Using SIESTA 5.4.2 at the PBEsol level, we computed the surface energy and work function of 12 films that contain zirconium. The table collects these results.

| crystal | crystal structure | film | surface energy (J/m²) | work function (eV) |
|---|---|---|---|---|
| ZrHfC2(11-20) | R-3m | 8.2 Å | 3.82 | 3.267 |
| Zr2Ti2NbN5(100) | C2/m | 13.4 Å | 2.94 | 3.232 |
| ZrTiN2(11-20) | P-6m2 | 7.7 Å | 2.93 | 3.058 |
| Zr2NbN3(10-10) | P-3m1 | 11.0 Å | 2.82 | 3.261 |
| Zr2ZnNiGe2(010) | Immm | 5.7 Å | 2.25 | 3.897 |
| ZrHfH4(010) | C2/m | 5.3 Å | 2.16 | 2.210 |
| ZrCuSiP(100) | P4/nmm | 7.1 Å | 2.15 | 4.559 |
| ZrHfSi2(010) | P2_1/m | 7.5 Å | 2.15 | 3.364 |
| ZrSi2(001) | Cmcm | 9.1 Å | 1.80 | 4.161 |
| Zr2CN(110) | P4/mmm | 11.5 Å | 1.77 | 2.686 |
| ZrHfTiN3(010) | Imm2 | 6.7 Å | 1.65 | 2.352 |
| ZrCd2(110) | I4/mmm | 6.6 Å | 1.51 | 3.581 |

The surface energy is highest for ZrHfC2(11-20), at 3.82 J/m², and lowest for ZrCd2(110), at 1.51 J/m². The work function does not follow the surface energy in any recognisable way in this set. ZrHfH4(010) (2.16 J/m²) and ZrCuSiP(100) (2.15 J/m²) are close in surface energy, yet they stand well apart in work function, at 2.210 eV and 4.559 eV.